Crystals of three elements: calculated minimum direct gaps

Gathered in the table are 20 crystals of three elements, together with their minimum direct gaps as calculated with Quantum ESPRESSO 7.5 using revPBE+D3(BJ). Before these calculations, all structures were relaxed using PBEsol. Only the mean atomic mass is independent of the calculations, being determined by the formula alone.

```
crystal    structure  mean atomic mass (u)  minimum direct gap (eV)
NaHO            Pbcm                  13.3                    3.760
Si3SnO8         Cmmm                  27.6                    3.486
CuAgS           Cmcm                  67.8                    0.430
SiGeO4        P2_1/c                  27.5                    3.016
Ca3SbN         Pm-3m                  51.2                    0.384
Al2SbP           R3m                  51.7                    0.499
SiGeO4          P2_1                  27.5                    4.381
In4N3Cl3          Cm                  60.8                    0.520
GaInO3           R-3                  46.5                    2.044
In2AsP        Pmn2_1                  83.9                    0.227
BAsO4            I-4                  25.0                    5.143
LiSbF6           R-3                  30.3                    5.287
In6AsP5         P3m1                  76.6                    0.414
RbSbF6           R-3                  40.2                    5.234
CsSbF6           R-3                  46.1                    5.380
NaHSe           Pbcm                  34.3                    2.485
AlPO4           P2_1                  20.3                    5.779
Ga5SbP4        I-4m2                  59.4                    0.828
Si2GeN4       P2_1/m                  26.4                    3.941
Li2Zn3Te4      P-43m                  80.0                    1.562
```

At one end of the range of minimum direct gaps stands AlPO4 with 5.779 eV, at the other In2AsP with 0.227 eV. Taken together, the entries show the mean atomic mass falling as the minimum direct gap grows in most cases, so that a larger minimum direct gap mostly goes with a lower mean atomic mass. One departure from the trend concerns CsSbF6 and NaHO. Although the minimum direct gap of CsSbF6 is larger, at 5.380 eV compared with 3.760 eV, its mean atomic mass is higher, 46.1 u against 13.3 u. Likewise, Li2Zn3Te4 has a larger minimum direct gap than Ca3SbN, with 1.562 eV against 0.384 eV, but its mean atomic mass of 80.0 u is nonetheless higher than that of Ca3SbN, which is 51.2 u.